### Calculated Fermi velocity and density of states near the Fermi level for crystals of two elements

Here we look at 8 crystals of two elements. Their Fermi velocity and density of states near the Fermi level were calculated with PW91, using FLEUR MaX-R8.1, and are given in the table. Before these calculations, the crystal structures had been relaxed with PBEsol. The mean atomic mass in the table is not a calculated result, since it follows directly from the formula.

\begin{tabular}{lrrrr}
\hline
crystal & structure & mean Fermi velocity (×10⁵ m/s) & mean atomic mass (u) & DOS within 0.2 eV of the Fermi level (states/eV per atom) \\
\hline
PdPt2 & P-3m1 & 3.562 & 165.5 & 1.766 \\
RhMo & WC type & 4.883 & 99.4 & 0.936 \\
VP2 & P6/mmm & 4.940 & 37.6 & 0.849 \\
BaHg & CsCl type & 6.831 & 169.0 & 0.686 \\
NiTe & NiAs type & 4.940 & 93.1 & 0.593 \\
AuPt & R-3m & 6.679 & 196.0 & 0.571 \\
Mg3Zn & Cu3Au type & 10.834 & 34.6 & 0.410 \\
NiSi & Pmmn & 5.843 & 43.4 & 0.275 \\
\hline
\end{tabular}

Crystals with a higher density of states near the Fermi level mostly have a lower Fermi velocity. BaHg and NiSi depart from this pattern. The density of states near the Fermi level is higher for BaHg (0.686 states/eV per atom) than for NiSi (0.275 states/eV per atom), yet the Fermi velocity of BaHg, at 6.831 ×10⁵ m/s, is higher than the 5.843 ×10⁵ m/s found for NiSi. PdPt2 comes out with the highest density of states near the Fermi level in the table, 1.766 states/eV per atom, while NiSi has the lowest, 0.275 states/eV per atom.